## Calculated mean nearest-neighbour distance and density of states near the Fermi level of crystals that contain indium

Here we look at 10 crystals that contain indium. Their mean nearest-neighbour distance and density of states near the Fermi level, given in the table, come from calculations with PBEsol carried out in the unnamed plane-wave code.

```
crystal             mean nearest-neighbour distance (Å)  DOS within 0.2 eV of the Fermi level (states/eV per atom)
InP (NiAs type)                                    2.75                                                      0.349
LiIn (P4/mmm)                                      2.90                                                      0.288
InAu2Pd3Sn2 (Pmm2)                                 2.80                                                      0.337
In2Ag (CdI2 type)                                  2.87                                                      0.311
GaInP2 (R-3m)                                      2.60                                                      0.530
InCu2Ag (P-6m2)                                    2.51                                                      0.338
MgTi4InC2 (P-6m2)                                  2.34                                                      0.606
InRu2W (Heusler)                                   2.71                                                      1.190
In2CuAu3 (P4mm)                                    2.77                                                      0.308
InFeCo2 (Heusler)                                  2.55                                                      0.348
```

Of all the crystals in the table, InRu2W has the highest density of states near the Fermi level, 1.190 states/eV per atom, and LiIn the lowest, 0.288 states/eV per atom. Broadly speaking, the crystals with a higher density of states near the Fermi level are those with a smaller mean nearest-neighbour distance, though the link is a tendency rather than a rule. A case that runs against it is InRu2W, whose density of states near the Fermi level of 1.190 states/eV per atom exceeds the 0.338 states/eV per atom of InCu2Ag, while its mean nearest-neighbour distance of 2.71 Å is larger than the value for InCu2Ag, 2.51 Å.